I ran LDA calculations in CP2K 2026.2 for 19 crystals that contain tin and collected their formation energy and volume per atom in the table below. Mean atomic mass is fixed by the formula, so it is not a result of these calculations.

```json
[
  {"crystal": "SnSiO4", "structure": "C2", "mean atomic mass (u)": 35.1, "formation energy (eV/atom)": -2.1929, "volume per atom (Å³)": 16.472},
  {"crystal": "ScCuSn2O6", "structure": "Amm2", "mean atomic mass (u)": 44.2, "formation energy (eV/atom)": -1.7123, "volume per atom (Å³)": 12.566},
  {"crystal": "MgSn2PbO4", "structure": "I4mm", "mean atomic mass (u)": 66.6, "formation energy (eV/atom)": -1.5788, "volume per atom (Å³)": 17.179},
  {"crystal": "SnO2", "structure": "C2/c", "mean atomic mass (u)": 50.2, "formation energy (eV/atom)": -1.5345, "volume per atom (Å³)": 15.589},
  {"crystal": "CsRbSnI6", "structure": "P4/nmm", "mean atomic mass (u)": 122.1, "formation energy (eV/atom)": -1.2723, "volume per atom (Å³)": 40.282},
  {"crystal": "ZnCd2SnO4", "structure": "Pmm2", "mean atomic mass (u)": 59.1, "formation energy (eV/atom)": -1.2407, "volume per atom (Å³)": 15.039},
  {"crystal": "Mg2SiSnN4", "structure": "I-4", "mean atomic mass (u)": 31.4, "formation energy (eV/atom)": -1.0204, "volume per atom (Å³)": 11.944},
  {"crystal": "ZrSi2GeSn2N8", "structure": "Pm", "mean atomic mass (u)": 40.7, "formation energy (eV/atom)": -0.7803, "volume per atom (Å³)": 13.178},
  {"crystal": "Zr5GaSn3", "structure": "P6_3/mcm", "mean atomic mass (u)": 98.0, "formation energy (eV/atom)": -0.7471, "volume per atom (Å³)": 20.302},
  {"crystal": "TiSi4Sn3S16", "structure": "I-4m2", "mean atomic mass (u)": 42.9, "formation energy (eV/atom)": -0.6039, "volume per atom (Å³)": 21.425},
  {"crystal": "MgSnN2", "structure": "P3m1", "mean atomic mass (u)": 42.8, "formation energy (eV/atom)": -0.4857, "volume per atom (Å³)": 13.681},
  {"crystal": "Sn4Se3S", "structure": "Imma", "mean atomic mass (u)": 93.0, "formation energy (eV/atom)": -0.4522, "volume per atom (Å³)": 24.978},
  {"crystal": "Mg2Sn", "structure": "antifluorite", "mean atomic mass (u)": 55.8, "formation energy (eV/atom)": -0.1923, "volume per atom (Å³)": 25.103},
  {"crystal": "SnS", "structure": "zinc blende", "mean atomic mass (u)": 75.4, "formation energy (eV/atom)": -0.1082, "volume per atom (Å³)": 32.049},
  {"crystal": "Si6GeSn", "structure": "Pm", "mean atomic mass (u)": 45.0, "formation energy (eV/atom)": 0.0759, "volume per atom (Å³)": 21.280},
  {"crystal": "Si3GeSn", "structure": "R3m", "mean atomic mass (u)": 55.1, "formation energy (eV/atom)": 0.1019, "volume per atom (Å³)": 22.414},
  {"crystal": "Si3SnPbC3", "structure": "Pm", "mean atomic mass (u)": 55.8, "formation energy (eV/atom)": 0.4714, "volume per atom (Å³)": 14.788},
  {"crystal": "SnPb2C", "structure": "P-4m2", "mean atomic mass (u)": 136.3, "formation energy (eV/atom)": 0.9520, "volume per atom (Å³)": 24.895},
  {"crystal": "GeSn3C6", "structure": "R3m", "mean atomic mass (u)": 50.1, "formation energy (eV/atom)": 1.0298, "volume per atom (Å³)": 12.428}
]
```

Of all entries, CsRbSnI6 shows the largest volume per atom (40.282 Å³), while Mg2SiSnN4 shows the smallest volume per atom (11.944 Å³). Volume per atom and mean atomic mass broadly move together. Most crystals with a larger volume per atom also have a higher mean atomic mass. Not every crystal fits. Compared with Si3SnPbC3, TiSi4Sn3S16 has a larger volume per atom (21.425 Å³ versus 14.788 Å³) but a lower mean atomic mass (42.9 u versus 55.8 u). Taking only the 3 crystals that contain nitrogen, I get a mean volume per atom of 12.934 Å³, compared with 21.049 Å³ for all other entries.